Calculated outward shift of the neighbours, defect formation energy and maximum shift of a host atom for point defects in crystals that contain gallium

Let's start with the table. It has 12 point defects in crystals that contain gallium, and the outward shift of the neighbours, defect formation energy and maximum shift of a host atom for each come from calculations with PET-MAD-S 1.6+D3(BJ) in UPET 0.3.1.

| crystal | crystal structure | defect | mean outward shift of neighbours (Å) | defect formation energy (eV) | max. shift of a host atom (Å) |
|---|---|---|---|---|---|
| Ga3InTeSe3 | P1 | Se-on-Te antisite (site 1 of 2), cell of 32 atoms | −0.05 | −0.5 | 0.069 |
| AlGa2As2P | P3m1 | Al-on-As antisite (next to 3 Al and 1 Ga), cell of 24 atoms | 0.08 | 3.9 | 0.093 |
| GaCuSe2 | I-42d | Cu vacancy, cell of 31 atoms | −0.12 | 0.2 | 0.126 |
| GaCuTe2 | I-42d | Cu vacancy, cell of 31 atoms | −0.12 | 0.2 | 0.130 |
| MgGaInTe4 | I-4 | Ga-on-In antisite, cell of 35 atoms | −0.15 | 0.2 | 0.156 |
| GaSb | zinc blende | Ga-on-Sb antisite, cell of 32 atoms | −0.21 | 0.7 | 0.209 |
| Ga2SeS | P3m1 | Ga-on-Se antisite (site 2 of 2), cell of 32 atoms | 0.23 | 3.4 | 0.265 |
| AlGaH6 | Imma | H vacancy (next to 2 Ga), cell of 31 atoms | 0.17 | 0.2 | 0.275 |
| GaAlSb2 | Pm | Ga vacancy (site 1 of 3), cell of 23 atoms | −0.24 | 2.6 | 0.292 |
| Ga4Te2SeS | P3m1 | Ga-on-Te antisite (site 1 of 2), cell of 32 atoms | −0.30 | 2.8 | 0.318 |
| GaS | R-3m | S vacancy, cell of 27 atoms | −0.30 | 3.5 | 0.326 |
| Ga8Se5S3 | P3m1 | Se vacancy (site 2 of 5), cell of 47 atoms | −0.33 | 3.1 | 0.337 |

The outward shift of the neighbours spans from −0.33 Å for the Se vacancy in Ga8Se5S3 up to 0.23 Å for the Ga-on-Se antisite in Ga2SeS. Now compare outward shift of the neighbours with maximum shift of a host atom: crystals with a larger outward shift of the neighbours mostly have a smaller maximum shift of a host atom. If you compare the Ga-on-Se antisite in Ga2SeS with the Cu vacancy in GaCuSe2, it goes against the trend. The Ga-on-Se antisite in Ga2SeS has the larger outward shift of the neighbours (0.23 Å against −0.12 Å), and still its maximum shift of a host atom (0.265 Å) is larger than that of the Cu vacancy in GaCuSe2 (0.126 Å). The defects are neutral, and their energies are for atoms exchanged with the pure elements.